Mean nearest-neighbour distance and band gap across crystals that contain aluminium

For 13 crystals that contain aluminium we calculated the mean nearest-neighbour distance and band gap with RPBE in SIESTA, and the results are gathered in the table below.

| crystal | mean nearest-neighbour distance (Å) | band gap (eV) |
|---|---|---|
| AlInO3 (R32) | 2.0101 | 2.06 |
| AlGaO3 (C2/m) | 1.8328 | 2.92 |
| LaAlO3 (cubic perovskite) | 2.0766 | 3.52 |
| AlIn3As4 (Pmm2) | 2.6134 | 0.00 |
| AlNi (CsCl type) | 2.5234 | 0.00 |
| RbAlO2 (Fd-3m) | 2.1819 | 3.45 |
| AlGa3P4 (R3m) | 2.4106 | 1.65 |
| AlBN2 (P3m1) | 1.6572 | 4.33 |
| AlP (zinc blende) | 2.4006 | 1.73 |
| Ta3AlSi2C5 (Cm) | 1.9818 | 0.00 |
| Ga3AlN4 (Pm) | 1.9482 | 2.20 |
| Al4NiPt (I422) | 2.5799 | 0.00 |
| Ga3AlAs4 (P3m1) | 2.5280 | 0.31 |

- AlIn3As4 shows the largest mean nearest-neighbour distance in this set, 2.6134 Å, and AlBN2 the smallest, 1.6572 Å.
- Crystals with a larger band gap mostly have a smaller mean nearest-neighbour distance, although the trend is not strict.
- AlP and Ta3AlSi2C5 break the pattern: AlP has the larger band gap of the two (1.73 eV versus 0.00 eV), and still its mean nearest-neighbour distance (2.4006 Å) is larger than that of Ta3AlSi2C5 (1.9818 Å).